The following table gives calculated values of the maximum gap near the Fermi level and substitution energy for 8 point defects in crystals that contain calcium. All calculations were carried out with PBEsol in VASP.

\begin{tabular}{lrrrr}
\hline
crystal & crystal structure & defect & max. gap near the Fermi level (eV) & substitution energy (eV) \\
\hline
CaH2 & Pnma & Ba-doped, cell of 24 atoms & 2.603 & 0.821 \\
CaFeP2O7 & P-1 & Si-doped, cell of 44 atoms & 0.576 & -1.293 \\
Sr2Ca2BiSbO & I4mm & P-doped, cell of 35 atoms & 0.705 & -0.261 \\
CaMgSi2O6 & C2/c & Cu-doped, cell of 40 atoms & 3.163 & 5.637 \\
CaSiSnO5 & C2/c & Ge-doped, cell of 32 atoms & 3.210 & 3.371 \\
CaF2 & fluorite & Gd-doped, cell of 24 atoms & 3.659 & 1.975 \\
CaV2O6 & C2/m & Nb-doped, cell of 27 atoms & 2.788 & -0.859 \\
CaBr2 & Pnnm & Se-doped, cell of 24 atoms & 3.204 & 2.635 \\
\hline
\end{tabular}

In most cases, a crystal with a larger maximum gap near the Fermi level than another also had a higher substitution energy. One exception was Gd-doped CaF2: its maximum gap near the Fermi level was larger than that of Cu-doped CaMgSi2O6 (3.659 eV against 3.163 eV), yet its substitution energy, 1.975 eV, was lower than the 5.637 eV of Cu-doped CaMgSi2O6.

Energies of the neutral defects were calculated for atoms exchanged with the pure elements.